**Notes on outward shift of the neighbours, defect formation energy and maximum shift of a host atom of point defects in crystals that contain indium**

For 13 point defects in crystals that contain indium I calculated the outward shift of the neighbours, defect formation energy and maximum shift of a host atom with PBEsol, using the unnamed plane-wave code. The results are in the table.

| crystal | crystal structure | defect | mean outward shift of neighbours (Å) | defect formation energy (eV) | max. shift of a host atom (Å) |
|---|---|---|---|---|---|
| Y6AlInN8 | C2/m | Y vacancy (site 3 of 3), cell of 31 atoms | 0.17 | 8.60 | 0.25 |
| AlIn5N6 | P3m1 | N vacancy (site 6 of 6), cell of 35 atoms | 0.17 | 2.17 | 0.17 |
| YSc2InN4 | I-4m2 | In vacancy, −0.75% biaxial strain in the (001) plane, cell of 39 atoms | 0.12 | 4.45 | 0.13 |
| In2Cu2SeS3 | C2 | Se-on-S antisite (site 2 of 2), cell of 32 atoms | 0.10 | 0.26 | 0.17 |
| Al4In4Sb5As3 | R3m | As-on-Al antisite (next to 4 Sb), cell of 48 atoms | 0.10 | 1.44 | 0.11 |
| LiIn2Ru | Heusler | Ru vacancy, cell of 31 atoms | −0.02 | −0.19 | 0.06 |
| AlIn5As6 | Cm | As-on-In antisite (site 1 of 5), cell of 36 atoms | −0.03 | 1.64 | 0.03 |
| Al2InAs2P | P3m1 | P-on-As antisite (next to 4 Al), cell of 54 atoms | −0.06 | −0.20 | 0.07 |
| In2O3 | R3m | O vacancy (site 2 of 3), cell of 34 atoms | −0.07 | 3.09 | 0.83 |
| InGaZnO4 | Imma | O vacancy (next to 2 Ga, 1 In and 1 Zn), cell of 27 atoms | −0.07 | 4.26 | 0.73 |
| Zn2InCuSe4 | I-42m | Zn vacancy, cell of 31 atoms | −0.15 | 2.22 | 0.16 |
| MgGaInTe4 | I-4 | Ga-on-In antisite, cell of 35 atoms | −0.16 | 0.03 | 0.16 |
| In2SbP | R3m | P vacancy, cell of 27 atoms | −0.38 | 1.76 | 1.52 |

I split the table: the 3 crystals that contain nitrogen average 0.15 Å in outward shift of the neighbours, the remaining ones −0.07 Å. Set side by side, the outward shifts of the neighbours and maximum shifts of a host atom of these crystals show no clear pattern. For these energies the defects are neutral, and atoms are added or removed by exchange with the pure elements.